Calculated maximum atomic spin moment and formation energy of crystals that contain fluorine

The table lists the maximum atomic spin moment and formation energy of 13 crystals that contain fluorine, calculated with PBE+U in VASP. These results do not tell us whether each crystal can actually be made. Some of them are known only from calculations.

| crystal | structure | max. spin moment of an atom (μB) | formation energy (eV/atom) |
|---|---|---|---|
| MnTl2O2F | C2/m | 4.56 | -1.530 |
| VTl2O2F | C2/m | 1.88 | -1.749 |
| Mn4Pb2O9F2 | C2/m | 3.23 | -1.856 |
| Mn6O11F | Amm2 | 3.63 | -1.864 |
| CoNiF6 | P4_2nm | 1.83 | -2.033 |
| VCo2O3F3 | Pmn2_1 | 2.74 | -2.225 |
| VMnO3F | Cmcm | 3.86 | -2.379 |
| KNaMnF6 | P321 | 2.98 | -2.883 |
| K2LiMn3F12 | C2/m | 3.83 | -2.929 |
| NaMnInF6 | P321 | 4.69 | -2.942 |
| Mg2NiOF4 | Cmc2_1 | 1.82 | -3.059 |
| Sr2FeCuF9 | P2_1 | 4.40 | -3.186 |
| K2AlCoF7 | Imma | 2.81 | -3.223 |

No crystal in the table has a formation energy above that of MnTl2O2F, which is -1.530 eV/atom, and none has one below that of K2AlCoF7, which is -3.223 eV/atom. Sorting the crystals by formation energy leaves the maximum atomic spin moment without any clear order, so the two appear unrelated in this set. Sr2FeCuF9 and K2AlCoF7 almost share a formation energy (-3.186 eV/atom, -3.223 eV/atom), while their maximum atomic spin moment values, 4.40 μB and 2.81 μB, lie clearly apart.